For each of 6 crystals that contain scandium, the table gives the mean nearest-neighbour distance, density and band gap as calculated with PBEsol in GPAW.

```
crystal                mean nearest-neighbour distance (Å)  density (g/cm³)  band gap (eV)
MgScGa (half-Heusler)                               2.7753              3.5          0.000
ScOs2 (P6_3/mmc)                                    2.6781             14.5          0.000
ScZrCu2 (Pm)                                        2.6364              6.5          0.000
Sc2In2P3F3 (C2)                                     2.2557              3.9          0.355
Ba2ScTaO6 (Fm-3m)                                   2.1900              7.2          3.034
ScInGe2O7 (C2)                                      1.8294              4.9          2.887
```

Crystals with a larger mean nearest-neighbour distance mostly have a smaller band gap. Against this trend, Ba2ScTaO6 has a band gap of 3.034 eV, which is larger than the 2.887 eV of ScInGe2O7, although its mean nearest-neighbour distance of 2.1900 Å is larger than the 1.8294 Å of ScInGe2O7.